# Films that contain indium: mean nearest-neighbour distance, band gap and ionisation energy

I calculated the mean nearest-neighbour distance, band gap and ionisation energy for 12 films that contain indium with PBEsol, using VASP 6.6.1, and put the results in the table below.

| crystal | crystal structure | film | mean nearest-neighbour distance (Å) | band gap (eV) | ionisation energy (eV) |
|---|---|---|---|---|---|
| AlInP2(100) | Pmn2_1 | 8.0 Å | 2.379 | 1.843 | 5.67 |
| AlGaIn2O6(11-20) | R-3 | 5.3 Å | 1.911 | 1.545 | 6.38 |
| InGaZnO4(11-20) | R3m | 8.3 Å | 1.946 | 1.364 | 6.11 |
| Al2GaInN4(010) | – | 12 Å, Ga at the surface | 1.914 | 1.329 | 5.59 |
| Al3In2AsP4(11-20) | R3m | 8.0 Å | 2.388 | 1.297 | 5.51 |
| In2Te5(100) | I4/m | 8.0 Å | 2.771 | 1.223 | 5.37 |
| Ga3In3As5P(100) | – | 12 Å, P at the surface | 2.453 | 0.917 | 5.09 |
| Al2In3Sb4As(11-20) | R3m | 8.9 Å | 2.669 | 0.778 | 4.80 |
| Sc2AlIn3N6(010) | C2/m | 14.4 Å | 2.145 | 0.414 | 3.91 |
| Ga2InAsP2(010) | Cm | 6.0 Å | 2.387 | 0.377 | 5.22 |
| Al4Ga3In2N9(010) | – | 14 Å, In at the surface | 1.922 | 0.303 | 4.59 |
| In2BSb3(100) | Imm2 | 8.4 Å | 2.446 | 0.175 | 4.50 |

The highest ionisation energy here belongs to AlGaIn2O6(11-20), at 6.38 eV. The lowest ionisation energy belongs to Sc2AlIn3N6(010), at 3.91 eV. There is a general tendency for the ionisation energy to be higher where the band gap is larger, with some exceptions. One exception is Al2In3Sb4As(11-20) compared with Ga2InAsP2(010): the band gap of Al2In3Sb4As(11-20) is larger (0.778 eV against 0.377 eV), but its ionisation energy is lower, at 4.80 eV against 5.22 eV. The same thing happens with Sc2AlIn3N6(010) and Al4Ga3In2N9(010). The band gap of Sc2AlIn3N6(010) is larger than that of Al4Ga3In2N9(010) (0.414 eV vs. 0.303 eV), yet its ionisation energy is lower (3.91 eV vs. 4.59 eV).